Crystals of space group C2/m: density of states near the Fermi level, density and volume per atom

This table gives the density of states near the Fermi level, density and volume per atom of 9 crystals of space group C2/m. The figures were calculated, using r2SCAN within GPAW 26.7.0.

```json
[
  {"crystal": "SrLaGa8", "DOS within 0.2 eV of the Fermi level (states/eV per atom)": 0.26, "density (g/cm³)": 6.257, "volume per atom (Å³)": 20.82},
  {"crystal": "Al6Cu2Rh", "DOS within 0.2 eV of the Fermi level (states/eV per atom)": 0.26, "density (g/cm³)": 4.419, "volume per atom (Å³)": 16.36},
  {"crystal": "TiAl3", "DOS within 0.2 eV of the Fermi level (states/eV per atom)": 0.50, "density (g/cm³)": 3.289, "volume per atom (Å³)": 16.26},
  {"crystal": "TiNbAl6", "DOS within 0.2 eV of the Fermi level (states/eV per atom)": 0.32, "density (g/cm³)": 3.996, "volume per atom (Å³)": 15.72},
  {"crystal": "TiAl6W", "DOS within 0.2 eV of the Fermi level (states/eV per atom)": 0.19, "density (g/cm³)": 5.389, "volume per atom (Å³)": 15.16},
  {"crystal": "NbW2Si4Ge2", "DOS within 0.2 eV of the Fermi level (states/eV per atom)": 0.27, "density (g/cm³)": 9.233, "volume per atom (Å³)": 14.35},
  {"crystal": "NbWSi4", "DOS within 0.2 eV of the Fermi level (states/eV per atom)": 0.24, "density (g/cm³)": 7.666, "volume per atom (Å³)": 14.05},
  {"crystal": "Ta3NbC4", "DOS within 0.2 eV of the Fermi level (states/eV per atom)": 0.33, "density (g/cm³)": 12.738, "volume per atom (Å³)": 11.14},
  {"crystal": "Nb2CN", "DOS within 0.2 eV of the Fermi level (states/eV per atom)": 0.33, "density (g/cm³)": 7.971, "volume per atom (Å³)": 11.03}
]
```

Of the crystals listed, SrLaGa8 has the largest volume per atom (20.82 Å³) and Nb2CN the smallest (11.03 Å³). As a general trend, a crystal with a higher density tends to have a smaller volume per atom.

Compare SrLaGa8 with TiNbAl6. The density is 6.257 g/cm³ for SrLaGa8 and 3.996 g/cm³ for TiNbAl6, so SrLaGa8 has the higher density, but its volume per atom is larger: 20.82 Å³ against 15.72 Å³. Why is SrLaGa8 denser than TiNbAl6 when its atoms take up more room? Because its atoms are heavier on average, 78 u against 38 u. As density is mean atomic mass over volume per atom, that settles it. The mean volume per atom is 13.26 Å³ among the 5 crystals that contain niobium and 17.15 Å³ among those that do not.